Notes on films with (001) faces: surface energy and mean nearest-neighbour distance

We look at 13 films with (001) faces in this table. The surface energy and mean nearest-neighbour distance were calculated with CHGNet 0.3.0, using the chgnet package.

```
crystal,crystal structure,film,surface energy (J/m²),mean nearest-neighbour distance (Å)
NaVO3(001),C2/c,5.6 Å,0.290,1.84
TiO2(001),Pnma,18.0 Å,0.686,1.86
MgTa2O6(001),P4_2/mnm,18.4 Å,1.573,1.95
HfO2(001),rutile,4.8 Å,1.905,2.00
HfNbO4(001),I4_1/a,10.4 Å,0.493,2.00
MnF2(001),rutile,8.3 Å,0.524,2.05
FeNi(001),Cccm,8.7 Å,1.575,2.47
FeSb2(001),Pnnm,7.8 Å,0.501,2.49
Cu(001),fcc,7.2 Å,1.022,2.53
Rh(001),fcc,5.7 Å,1.818,2.67
ZrPt(001),Cmcm,10.7 Å,1.050,2.74
Cs2Se(001),Pnma,16.0 Å,0.055,3.52
CsCl(001),rock salt,3.5 Å,0.094,3.56
```

The surface energy spans a range from 0.055 J/m² for Cs2Se(001) to 1.905 J/m² for HfO2(001). There is no clear link between the mean nearest-neighbour distance and the surface energy here. FeNi(001) (2.47 Å) and FeSb2(001) (2.49 Å) are nearly level in the mean nearest-neighbour distance. In the surface energy they are clearly apart, at 1.575 J/m² and 0.501 J/m².